### Calculated mean nearest-neighbour distance and density of crystals of three elements

We look at 7 crystals of three elements. The table gives their mean nearest-neighbour distance and density. The values were calculated in SevenNet with SevenNet-l3i5. Unlike the other values, the mean atomic mass follows directly from the formula.

```
crystal   structure  mean atomic mass (u)  mean nearest-neighbour distance (Å)  density (g/cm³)
NbAsO4         Cmmm                    39                               2.0303              5.2
Mn3IrN        Pm-3m                    74                               2.1126             10.4
GaCuSe2    P6_3/mmc                    73                               2.3468              5.1
AlIn4As5        R3m                    86                               2.6188              5.0
ScCoTe     P4_2/mmc                    77                               2.6781              6.6
Ta2WMo3        Amm2                   139                               2.7217             13.8
YTlS2          R-3m                    89                               2.8917              5.6
```

YTlS2 has the largest mean nearest-neighbour distance in the table, 2.8917 Å. The smallest mean nearest-neighbour distance belongs to NbAsO4, with 2.0303 Å. Crystals with a larger mean nearest-neighbour distance mostly have a higher mean atomic mass as well. GaCuSe2 has a larger mean nearest-neighbour distance than Mn3IrN (2.3468 Å against 2.1126 Å). Yet its mean atomic mass is lower: 73 u against 74 u.